Calculated values, PET-MAD-S 1.6 in UPET: formation energy and mean nearest-neighbour distance for 16 crystals that contain copper, one row per crystal. Unlike the other columns, the mean atomic mass is not computed but read off the formula.

| crystal | formation energy (eV/atom) | mean atomic mass (u) | mean nearest-neighbour distance (Å) |
|---|---|---|---|
| AlCuSe2 (I-42d) | -0.76 | 62 | 2.408 |
| ScCu2N2Cl (P-6m2) | -0.44 | 39 | 2.087 |
| CuInS2 (Pmn2_1) | -0.59 | 61 | 2.347 |
| CaCu5 (F-43m) | -0.04 | 60 | 2.601 |
| Al3CuAg (P3m1) | -0.05 | 50 | 2.516 |
| Y2TlCuS4 (Cmcm) | -1.73 | 72 | 2.585 |
| Ti2CuAuSi4 (P-4m2) | -0.37 | 59 | 2.574 |
| Cu4SiGeTe6 (Cm) | -0.12 | 93 | 2.550 |
| AlCu2Au (F-43m) | -0.21 | 88 | 2.610 |
| CuPtSn2 (P-3m1) | -0.31 | 124 | 2.674 |
| GaCuTe2 (I-42d) | -0.36 | 97 | 2.592 |
| MgCuNCl (I-4m2) | -0.34 | 34 | 2.101 |
| CdCu (CsCl type) | 0.05 | 88 | 2.732 |
| ScCu2IN2 (P-6m2) | -0.26 | 54 | 2.168 |
| CuAg2Sn (Pmmn) | 0.08 | 99 | 2.853 |
| ZnCu2GeTeSe3 (P1) | -0.38 | 79 | 2.433 |

The mean nearest-neighbour distance runs from 2.087 Å for ScCu2N2Cl up to 2.853 Å for CuAg2Sn. Crystals with a larger mean nearest-neighbour distance mostly have a higher mean atomic mass as well, though not in every case.

One exception is CaCu5: its mean nearest-neighbour distance is larger than that of Cu4SiGeTe6 (2.601 Å against 2.550 Å), yet its mean atomic mass is lower (60 u against 93 u). CaCu5 and GaCuTe2 have nearly the same mean nearest-neighbour distance (2.601 Å and 2.592 Å), but clearly different mean atomic masses (60 u and 97 u).